### Calculated band gap and maximum atomic spin moment of crystals that contain iron

For 12 crystals that contain iron, the band gap and maximum atomic spin moment were calculated with HSEsol in VASP 6.6.1, and the results are collected in the table. All structures used here had previously been relaxed with r2SCAN.

| crystal | band gap (eV) | max. spin moment of an atom (μB) |
|---|---|---|
| Fe3SO6 (R3) | 0.0 | 4.017 |
| Ba2NbFeO6 (Fm-3m) | 2.6 | 4.219 |
| BaSc2FeO6 (R-3) | 2.8 | 2.029 |
| TiFePbBiO6 (Imm2) | 2.5 | 4.120 |
| TaFePb2O6 (Pmm2) | 2.0 | 4.214 |
| Sr2FeBiO6 (P4/mmm) | 0.0 | 4.123 |
| Fe2Se3O9 (P6_3/m) | 2.9 | 4.217 |
| RbFeCl3 (P6_3/mmc) | 2.9 | 3.636 |
| Fe2TeS6 (P4_2/mnm) | 0.0 | 3.021 |
| CaSc2FeO6 (R-3) | 2.9 | 2.034 |
| BaTiFe2O6 (R3) | 3.1 | 4.111 |
| SrSc2FeO6 (R-3) | 2.9 | 2.040 |

No consistent pattern links the maximum atomic spin moment to the band gap in these data. Taking the 3 crystals that contain scandium as a group, their mean maximum atomic spin moment is 2.034 μB. The remaining crystals average 3.964 μB.

These calculations say nothing about whether each crystal can be made, and some of the crystals exist only on paper.